We calculated the band gap on the k-point mesh and maximum atomic spin moment of 8 crystals of space group C2/m with r2SCAN, using VASP 6.6.1. The results are shown in the table below. The crystal structures used here were relaxed beforehand with a different method, PBE+U. Gaps under 0.1 eV are given as zero.

| crystal | gap on the k-point mesh (eV) | max. spin moment of an atom (μB) |
|---|---|---|
| V4Sb2O11 | 0.0 | 1.2 |
| Li4TiNi3O8 | 0.0 | 1.2 |
| Na3V6O13 | 0.0 | 1.5 |
| Na3V2SbO6 | 0.5 | 2.5 |
| Li3Fe4SbO8 | 0.7 | 3.6 |
| K2Ta4Fe2O13 | 0.8 | 3.6 |
| Fe2CoBi3O9 | 0.9 | 4.0 |
| Sr2Ti4Fe2O13 | 1.3 | 4.1 |

There is a tendency in the table: where the maximum atomic spin moment is larger, the band gap on the k-point mesh is usually larger as well. It is a tendency, not a strict law, so some crystals may not follow it. Taking the mean maximum atomic spin moment over the 4 crystals that contain iron gives 3.8 μB. For the remaining crystals, the mean is 1.6 μB.